**Films with (101) faces: work function and density of states near the Fermi level**

I calculated the work function and density of states near the Fermi level of 10 films with (101) faces with r2SCAN, running the unnamed code, and set out the values in the table below. Before these calculations, I relaxed the structures with a different method, PBEsol.

```
crystal         crystal structure                     film  work function (eV)  DOS within 0.2 eV of the Fermi level (states/eV per atom)
Zr2Ga(101)                 I4/mcm                   10.5 Å                3.59                                                        0.9
AgAu(101)                  P4/mmm                   14.1 Å                4.73                                                        0.2
TiSb2(101)                 I4/mcm                    6.5 Å                4.38                                                        0.5
Tl2Au(101)                 I4/mcm                    4.4 Å                3.70                                                        0.5
BaMn2P2(101)               I4/mmm                    3.6 Å                3.69                                                        0.6
CoMo(101)                  P4/mmm                    4.3 Å                4.89                                                        1.2
Fe2B(101)                  I4/mcm                    6.4 Å                4.17                                                        0.4
FeNi(101)                  P4/mmm                   10.1 Å                4.97                                                        0.7
KFe2As2(101)               I4/mmm                    3.6 Å                4.50                                                        0.5
Fe3Ni5Ru2(101)                  –  10 Å, Ru at the surface                5.23                                                        0.6
```

For these crystals, density of states near the Fermi level and work function seem to vary independently of one another. The largest work function in the table belongs to Fe3Ni5Ru2(101) and the smallest to Zr2Ga(101).